### Crystals of space group Fm-3m that contain calcium compared by band gap, lattice parameter a and density

None of the values in this table are measured. The band gap, lattice parameter a and density of these 16 crystals of space group Fm-3m that contain calcium come from PBE calculations carried out in SIESTA 5.4.2. Unlike the other columns, the mean atomic mass needs no calculation, since the formula alone fixes it. The band gaps given here come from PBE, which usually gives smaller values than measurements.

\begin{tabular}{lrrrr}
\hline
crystal & band gap (eV) & mean atomic mass (u) & a (Å) & density (g/cm³) \\
\hline
Ca2FeH6 & 1.370 & 15.8 & 7.027 & 2.72 \\
Ca2OsH6 & 2.678 & 30.7 & 7.261 & 4.80 \\
SrCaTi2O6 & 1.810 & 31.9 & 7.828 & 4.42 \\
CaTi2SnO6 & 1.479 & 35.1 & 7.831 & 4.85 \\
Ca2TiReO6 & 0.000 & 41.0 & 7.831 & 5.67 \\
Ca2TiTaO6 & 0.000 & 40.5 & 7.917 & 5.42 \\
Ca2ZrTiO6 & 2.410 & 31.5 & 8.011 & 4.07 \\
Ca3Cd & 0.000 & 58.2 & 8.032 & 2.98 \\
Ca3In & 0.000 & 58.8 & 8.069 & 2.97 \\
Ca2ZrSnO6 & 3.467 & 38.6 & 8.228 & 4.60 \\
Ca3Mg & 0.000 & 36.1 & 8.269 & 1.70 \\
Sr2CaMoO6 & 1.953 & 40.7 & 8.307 & 4.72 \\
CaMoPb2O6 & 1.601 & 64.6 & 8.351 & 7.37 \\
BaCaZr2O6 & 3.117 & 45.6 & 8.383 & 5.14 \\
Ba2CaMoO6 & 1.996 & 50.7 & 8.455 & 5.57 \\
BaCa3 & 0.000 & 64.4 & 8.934 & 2.40 \\
\hline
\end{tabular}

The largest lattice parameter a in the table belongs to BaCa3, at 8.934 Å, and the smallest to Ca2FeH6, at 7.027 Å. A higher mean atomic mass usually goes with a larger lattice parameter a in this table. This is a tendency, and it has exceptions. Ca2TiReO6 and Ca3Mg run against this: Ca2TiReO6 has the higher mean atomic mass (41.0 u against 36.1 u), yet its lattice parameter a is smaller (7.831 Å against 8.269 Å). Ca3Cd and Sr2CaMoO6 form another exception. Ca3Cd has the higher mean atomic mass (58.2 u against 40.7 u), yet its lattice parameter a is smaller, with 8.032 Å compared with 8.307 Å for Sr2CaMoO6. Averaged over the 3 crystals that contain barium, the lattice parameter a is 8.591 Å, compared with 7.920 Å for the remaining ones.